**Crystals of 5 elements: shear modulus, Debye temperature and formation energy**

Here we look at 18 crystals of 5 elements. For each one, MACE-MPA-0 calculations in MACE gave the shear modulus, Debye temperature and formation energy shown in the table.

| crystal | shear modulus (GPa) | elastic Debye temperature (K) | formation energy (eV/atom) |
|---|---|---|---|
| CsRbCa2Y2Te6 (Amm2) | 8 | 132 | −1.35 |
| ZrSiGeSnO8 (P1) | 12 | 237 | −2.35 |
| Li2HgSiTeSe3 (P1) | 12 | 178 | −0.65 |
| Al3In3Bi2SbAs3 (Cm) | 13 | 168 | −0.08 |
| Mg8Hg4TeSe4S7 (P3m1) | 14 | 204 | −0.92 |
| Cu2HgSnSe2S2 (Fmm2) | 18 | 204 | −0.29 |
| Zn4Cd2TeSe2S3 (Cm) | 20 | 231 | −0.63 |
| Zn2Cu4GeSnSe8 (Amm2) | 22 | 236 | −0.38 |
| Ga2In4SbAs2P3 (Cm) | 25 | 252 | −0.23 |
| Ba3GeSnB6O16 (P1) | 30 | 367 | −2.60 |
| SiGe3C2S2O2 (P1) | 31 | 379 | −0.38 |
| AlGaCd3SnO8 (Cm) | 38 | 353 | −1.77 |
| LaY2ScSi4O14 (C2) | 49 | 494 | −3.35 |
| LaScAlBiO6 (R3) | 49 | 391 | −2.81 |
| BaSrZrRuO6 (F-43m) | 76 | 488 | −2.65 |
| LaLuSc2Al4O12 (C2/m) | 82 | 591 | −3.36 |
| KSrTaNbO6 (F-43m) | 90 | 533 | −2.88 |
| Ti3Al3CoIr2Ru3 (Imm2) | 116 | 478 | −0.86 |

Compare the formation energy and Debye temperature columns: a higher formation energy tends to go with a lower Debye temperature. An exception is Ga2In4SbAs2P3: its formation energy is higher than that of CsRbCa2Y2Te6 (−0.23 eV/atom against −1.35 eV/atom), yet its Debye temperature is higher (252 K against 132 K). The 3 crystals that contain lanthanum have a mean formation energy of −3.17 eV/atom, the others one of −1.20 eV/atom.